# Volume per atom, minimum optical phonon frequency and maximum zone-centre phonon frequency without LO shift of crystals of three elements

The table lists 9 crystals of three elements. For each, it gives the volume per atom, minimum optical phonon frequency and maximum zone-centre phonon frequency without LO shift. All values were calculated with PW91 in VASP.

| crystal | volume per atom (Å³) | min. optical phonon at Γ (cm⁻¹) | max. phonon at Γ, no LO shift (cm⁻¹) |
|---|---|---|---|
| NaLiC2 (Imm2) | 15.50 | 171.1 | 1877 |
| RbBiO3 (cubic perovskite) | 16.40 | 103.4 | 461 |
| CsBiO3 (cubic perovskite) | 17.27 | 90.6 | 363 |
| Na3LiBr4 (P-43m) | 33.29 | 43.8 | 272 |
| KNaO (half-Heusler) | 18.89 | 157.0 | 239 |
| KAgO (half-Heusler) | 19.10 | 66.3 | 229 |
| Nb2CuRu (P4/mmm) | 15.85 | 112.2 | 206 |
| HgCdSe2 (P-4m2) | 30.31 | 28.2 | 168 |
| RbTl2Bi (Heusler) | 35.67 | 51.0 | 87 |

There is an inverse trend here. Where the minimum optical phonon frequency is higher, the volume per atom is mostly smaller. An exception is KNaO compared with RbBiO3. Its minimum optical phonon frequency is higher: 157.0 cm⁻¹ versus 103.4 cm⁻¹. Its volume per atom is larger: 18.89 Å³ versus 16.40 Å³.

PW91 usually gives volumes slightly larger than measured. So its densities come out slightly too low.